Point defects in crystals that contain phosphorus compared by change in volume per atom and distance to the site's neighbours

Using SIESTA 5.4.2, the change in volume per atom and distance to the site's neighbours of 6 point defects in crystals that contain phosphorus were calculated with optB88-vdW. The results are set out in the table below.

| crystal | crystal structure | defect | change in volume (%) | mean distance to neighbours (Å) |
|---|---|---|---|---|
| Li2AgP | P6_3/mmc | 25% Cd | 5.91 | 2.9618 |
| AlGa3P2N2 | P3m1 | 12.5% S | 4.52 | 2.4274 |
| TaNbP2 | Imm2 | 16.7% Ge | 1.99 | 2.6311 |
| Li2MnCoP2 | P-4m2 | Zn-doped, cell of 48 atoms | 0.69 | 2.4165 |
| AlInSbP | Cm | Si-doped, cell of 24 atoms | 0.17 | 2.4861 |
| CdSiP2 | I-42d | Fe-doped, cell of 40 atoms | -1.39 | 2.3667 |

The largest distance to the site's neighbours in the table belongs to Li2AgP with 25% Cd, at 2.9618 Å, and the smallest to Fe-doped CdSiP2, at 2.3667 Å. As a rule, though not always, the crystals whose distance to the site's neighbours is larger are also those whose change in volume per atom is larger. Compare TaNbP2 with 16.7% Ge with AlGa3P2N2 with 12.5% S. The distance to the site's neighbours of TaNbP2 with 16.7% Ge is 2.6311 Å, that of AlGa3P2N2 with 12.5% S 2.4274 Å, and yet the change in volume per atom of TaNbP2 with 16.7% Ge (1.99 %) is smaller than that of AlGa3P2N2 with 12.5% S (4.52 %). AlGa3P2N2 with 12.5% S and Zn-doped Li2MnCoP2 have nearly the same distance to the site's neighbours (2.4274 Å and 2.4165 Å), but clearly different change in volume per atom (4.52 % and 0.69 %).